## Calculated mean nearest-neighbour distance and surface energy of films with (11-20) faces

The table below gives the mean nearest-neighbour distance and surface energy of 13 films with (11-20) faces. I calculated all values with PET-OMAD-S in UPET 0.3.1.

```
crystal            crystal structure    film  mean nearest-neighbour distance (Å)  surface energy (J/m²)
HfTi2(11-20)                   P-6m2  11.6 Å                                 2.73                    1.8
MgTiAu2Ge2(11-20)                R3m   4.3 Å                                 2.50                    1.1
ZrSiC2(11-20)                 P6_3mc   5.0 Å                                 1.92                    1.6
PdTe2(11-20)               CdI2 type   6.1 Å                                 2.62                    0.6
SiGe2Pb(11-20)                  P3m1   8.3 Å                                 2.48                    0.7
Be(11-20)                        hcp   3.4 Å                                 2.15                    2.3
TiTaC2(11-20)                   R-3m   4.6 Å                                 2.12                    4.0
Zn2CdSe3(11-20)                 P3m1   8.2 Å                                 2.43                    0.3
TaP(11-20)                   WC type   6.6 Å                                 2.47                    2.6
VGaC2(11-20)                    P3m1   5.1 Å                                 1.86                    1.5
MgZnO2(11-20)                   P3m1   6.5 Å                                 1.91                    1.2
AlB3As2P2(11-20)                 R3m   5.1 Å                                 2.00                    1.2
Mg3ZnO4(11-20)                  R-3m   4.5 Å                                 2.04                    2.2
```

The surface energy does not follow the mean nearest-neighbour distance in any evident way here.